### A table of Poisson's ratio and formation energy for crystals that contain phosphorus

For 12 crystals that contain phosphorus we calculated the Poisson's ratio and formation energy with PBE+D3(BJ), using GPAW 26.7.0, and the results are collected in the table below.

| crystal | structure | Poisson's ratio | formation energy (eV/atom) |
|---|---|---|---|
| GaP | zinc blende | 0.2555 | -0.3923 |
| HfPI | P3m1 | 0.2050 | -0.9183 |
| LiBeP | P4/nmm | 0.2138 | -0.6280 |
| Ga4As3P | P-43m | 0.2526 | -0.3215 |
| GaB3P4 | P-43m | 0.1859 | -0.2089 |
| In2PBr | Pmn2_1 | 0.2732 | -0.3330 |
| Mg2PBr | R3m | 0.3426 | -0.7995 |
| AlP | zinc blende | 0.2747 | -0.5864 |
| Be2PI | P3m1 | 0.2471 | -0.2564 |
| Bi2PICl2 | Pmn2_1 | 0.3121 | -0.6019 |
| ScNbP2I2 | Pm | 0.2438 | -0.7701 |
| Mg2PI | R3m | 0.3398 | -0.6968 |

We see no clear connection between the formation energy and the Poisson's ratio among these crystals. At one end of the range sits Mg2PBr, whose Poisson's ratio is 0.3426, and at the other end sits GaB3P4, with 0.1859.